## Maximum atomic spin moment and density of states near the Fermi level of crystals that contain copper

For 7 crystals that contain copper, the table gives the maximum atomic spin moment and density of states near the Fermi level as obtained from revPBE calculations carried out with GPAW. The crystal structures used here had been relaxed beforehand with PBE. The column with the mean atomic mass is taken from the formula of each crystal rather than computed.

| crystal | max. spin moment of an atom (μB) | DOS within 0.2 eV of the Fermi level (states/eV per atom) | mean atomic mass (u) |
|---|---|---|---|
| Li4MnCuO4 (P2/m) | 3.080 | 0.46 | 21 |
| Cr2CuS4 (P2/m) | 2.554 | 0.53 | 42 |
| Li4FeCuO4 (P2/m) | 2.076 | 0.42 | 21 |
| Co2Cu (P4/mmm) | 1.790 | 1.42 | 60 |
| TiCoCu2 (Pmmm) | 0.652 | 0.61 | 58 |
| CuSO4 (F-43m) | 0.546 | 0.99 | 27 |
| CdCu3O4 (P3m1) | 0.390 | 0.98 | 46 |

The density of states near the Fermi level ranges from 0.42 states/eV per atom for Li4FeCuO4 to 1.42 states/eV per atom for Co2Cu. Crystals with a higher mean atomic mass tend to have a higher density of states near the Fermi level as well, although the trend is not without exceptions. TiCoCu2 and CuSO4 go against this trend. TiCoCu2 has the higher mean atomic mass of the two (58 u against 27 u), yet its density of states near the Fermi level, 0.61 states/eV per atom, is lower than that of CuSO4, 0.99 states/eV per atom.